# Band gap and density for a set of crystals that contain arsenic

The table lists the band gap and density of 13 crystals that contain arsenic, calculated with HSE06 in the unnamed plane-wave code. Unlike the other columns, the mean atomic mass is not calculated but taken from the formula of each crystal.

| crystal | structure | mean atomic mass (u) | band gap (eV) | density (g/cm³) |
|---|---|---|---|---|
| MoAs | NiAs type | 85 | 0.0 | 8.99 |
| AlB3As3N | P3m1 | 37 | 0.0 | 4.55 |
| CuGeAsTe | R3m | 85 | 0.0 | 5.71 |
| Ta2V2Si4As3P | I4mm | 69 | 0.0 | 7.82 |
| Ga4InAs4N | R3m | 71 | 0.0 | 5.51 |
| LaAs2 | P2_1/c | 96 | 0.4 | 6.36 |
| CaCuAs | P6_3/mmc | 60 | 0.6 | 4.91 |
| ZnSnAs2 | I-42d | 83 | 0.7 | 5.43 |
| Ga3SbAs2 | I-4m2 | 80 | 0.8 | 5.35 |
| ZnInAsTe | R3m | 96 | 0.9 | 5.52 |
| MgZnSi2Sb2As2 | C2 | 67 | 1.1 | 4.38 |
| Mg2SiGeAs4 | I-4 | 56 | 1.9 | 3.87 |
| SrMg2As2 | P-3m1 | 57 | 2.0 | 3.79 |

Crystals with a higher mean atomic mass tend to have a higher density as well. The trend does not hold everywhere. Compared with Ta2V2Si4As3P, ZnSnAs2 has a higher mean atomic mass (83 u against 69 u), but its density is lower (5.43 g/cm³ against 7.82 g/cm³). Each atom of ZnSnAs2 occupies 25.5 Å³ on average, while in Ta2V2Si4As3P the figure is 14.7 Å³. Because density is the mean atomic mass divided by the volume per atom, this makes ZnSnAs2 the less dense of the two, even though its atoms are heavier. LaAs2 and MoAs also go against the trend. LaAs2 has the higher mean atomic mass of the two, 96 u against 85 u, and still its density is lower, with 6.36 g/cm³ for LaAs2 and 8.99 g/cm³ for MoAs. Density equals the mean atomic mass divided by the volume per atom. For LaAs2 the volume per atom is 25.1 Å³, against 15.8 Å³ for MoAs, and this explains why LaAs2 is the less dense crystal despite its heavier atoms. Of the crystals listed, 3 contain magnesium. Their mean density is 4.01 g/cm³, while that of the others is 6.01 g/cm³. Calculations of this kind do not show whether all of these crystals can be made, and some of them exist only on paper.